### Calculated lattice parameter a and density of states near the Fermi level across crystals with the fluorite structure

Here we have 6 crystals with the fluorite structure. Their lattice parameter a and density of states near the Fermi level were computed with LDA, using CP2K. The mean atomic mass column is not a result of the calculations but follows from the formula.

| crystal | a (Å) | DOS within 0.2 eV of the Fermi level (states/eV per atom) | mean atomic mass (u) |
|---|---|---|---|
| ZrH2 | 4.724 | 0.45 | 31.08 |
| GeO2 | 4.734 | 0.08 | 34.88 |
| LaH2 | 5.568 | 0.29 | 46.98 |
| CuN2 | 3.331 | 0.31 | 30.52 |
| TiSi2 | 5.839 | 1.07 | 34.68 |
| TiH2 | 4.334 | 0.56 | 16.63 |

The largest lattice parameter a in the table belongs to TiSi2 (5.839 Å), the smallest to CuN2 (3.331 Å). If you compare crystals two at a time, the one with the larger lattice parameter a mostly also has the higher mean atomic mass. The tendency does not hold for TiSi2 and GeO2. The lattice parameter a is 5.839 Å for TiSi2 and 4.734 Å for GeO2, while the mean atomic mass is 34.68 u and 34.88 u respectively, so the mean atomic mass of TiSi2 is lower.